Band gaps of crystals that contain barium: Calculated Values

Calculated with r2SCAN+D3(BJ) in the unnamed code, the band gaps of 8 crystals that contain barium are collected in the table below. The geometries used here were relaxed with r2SCAN in an earlier step. The mean atomic mass comes from the chemical formula, not from the calculations.

| crystal | structure | band gap (eV) | mean atomic mass (u) |
|---|---|---|---|
| Ba2SrV3O9 | P-3m1 | 0.0 | 43.9 |
| BaSr2V3O9 | P-3m1 | 0.0 | 40.6 |
| BaVO3 | cubic perovskite | 0.0 | 47.3 |
| BaLi2GeS4 | I-42m | 2.6 | 44.0 |
| BaO2 | I4/mmm | 2.7 | 56.4 |
| Ba3SrO8 | Immm | 2.9 | 52.3 |
| BaSr3O8 | Immm | 3.3 | 44.0 |
| Ba2LaTaO6 | C2/m | 4.1 | 69.1 |

The mean atomic mass barely differs between Ba2SrV3O9 (43.9 u) and BaSr3O8 (44.0 u), while the band gap does: 0.0 eV against 3.3 eV. Crystals with a higher mean atomic mass mostly have a larger band gap as well. BaO2 and BaSr3O8 run against this tendency: BaO2 has the higher mean atomic mass (56.4 u against 44.0 u), yet its band gap is smaller, 2.7 eV against 3.3 eV. Split by whether they contain vanadium, the crystals differ in mean band gap: 0.0 eV for those 3, 3.1 eV for the others.